### Table of elastic constant C44 and refractive index at 193 nm: crystals that contain mercury

I used VASP with PBEsol to calculate the elastic constant C44 and refractive index at 193 nm of the 6 crystals that contain mercury in this table.

```
crystal	structure	C44 (GPa)	refractive index at 193 nm
Mg5HgO6	P-6m2	55	1.90
Cu2HgGeTe4	I-42m	30	1.42
CdHgS2	P4/mmm	28	1.23
HgS	rock salt	24	1.13
Mg4ZnHgAs4	P3m1	23	0.87
Mg2HgAs2	P3m1	19	0.83
```

Every crystal holds the same place whether I sort by refractive index at 193 nm or by elastic constant C44. The refractive index at 193 nm ranges from 0.83 for Mg2HgAs2 to 1.90 for Mg5HgO6.